The following table holds results for 13 crystals that contain tungsten, namely their mean nearest-neighbour distance and formation energy. These were computed with BEEF-vdW in VASP. The mean atomic mass in the table is not a result of the calculations. It follows directly from the chemical formula.

```
crystal     structure  mean atomic mass (u)  mean nearest-neighbour distance (Å)  formation energy (eV/atom)
W2SiGe3          Amm2                   102                                2.673                       0.043
HfWSi            Pnma                   130                                2.590                      -0.611
HfW2C3          P-3m1                    97                                2.213                      -0.219
PtW3            Pm-3n                   187                                2.597                       0.054
Ta2PtW           Ama2                   185                                2.636                      -0.235
Ni8W           I4/mmm                    73                                2.524                      -0.056
WSiC2          P6_3mc                    59                                1.938                       0.284
ZrWN2             P-6                    76                                2.110                      -0.921
V3Ir4W           Imm2                   138                                2.535                      -0.419
Ru8W           I4/mmm                   110                                2.703                       0.084
VIr2W            Imma                   155                                2.591                      -0.320
Ni4WMo3O16         C2                    40                                1.883                      -1.615
Ni4W             I4/m                    84                                2.547                      -0.086
```

Looking at the mean nearest-neighbour distance column, Ru8W comes out on top with 2.703 Å and Ni4WMo3O16 at the bottom with 1.883 Å. In this table, a higher mean atomic mass mostly goes along with a larger mean nearest-neighbour distance. Ru8W and PtW3 are one counterexample. The mean atomic mass of PtW3 (187 u) is higher than that of Ru8W (110 u), but the mean nearest-neighbour distance of PtW3 (2.597 Å) is smaller than that of Ru8W (2.703 Å).